### A computational survey of density of states near the Fermi level and net spin moment per atom in films with (110) faces

This table collects r2SCAN results for the density of states near the Fermi level and net spin moment per atom of 13 films with (110) faces. I performed the calculations with the unnamed code. Before these calculations, I relaxed the crystal structures with a different method, PBEsol.

\begin{tabular}{lrrrr}
\hline
crystal & crystal structure & film & DOS within 0.2 eV of the Fermi level (states/eV per atom) & net moment per atom (μB) \\
\hline
Al2CoCu(110) & P4/mmm & 4.0 Å & 0.33 & 0.31 \\
Al6Co4Ni5Ru5(110) & – & 10 Å, Co at the surface & 0.59 & 0.62 \\
TiAu(110) & Pmma & 4.9 Å & 0.95 & 0.66 \\
CoCu2(110) & C2/m & 4.7 Å & 0.51 & 0.67 \\
Co2NiMo2(110) & I4/mmm & 7.4 Å & 0.93 & 0.75 \\
CoNiPtRu(110) & P4mm & 7.4 Å & 1.14 & 0.80 \\
CoNiPd2(110) & Pmm2 & 8.5 Å & 0.93 & 0.88 \\
FeCoB(110) & Fmmm & 3.6 Å & 0.37 & 1.26 \\
MnFeCoSi(110) & – & 8 Å, Fe at the surface & 0.75 & 1.56 \\
FeNi(110) & P4/mmm & 14.0 Å & 0.65 & 1.77 \\
Mn2IrGe(110) & F-43m & 6.2 Å & 0.44 & 1.96 \\
Fe2NiRu(110) & P4/mmm & 6.3 Å & 0.92 & 2.04 \\
MnFeNiPt(110) & P4mm & 9.5 Å & 0.59 & 2.06 \\
\hline
\end{tabular}

The net spin moment per atom ranges from 0.31 μB for Al2CoCu(110) to 2.06 μB for MnFeNiPt(110). I find no clear relation between the net spin moment per atom and the density of states near the Fermi level in this set. TiAu(110) and CoCu2(110) have nearly the same net spin moment per atom (0.66 μB and 0.67 μB) but clearly different densities of states near the Fermi level (0.95 states/eV per atom and 0.51 states/eV per atom).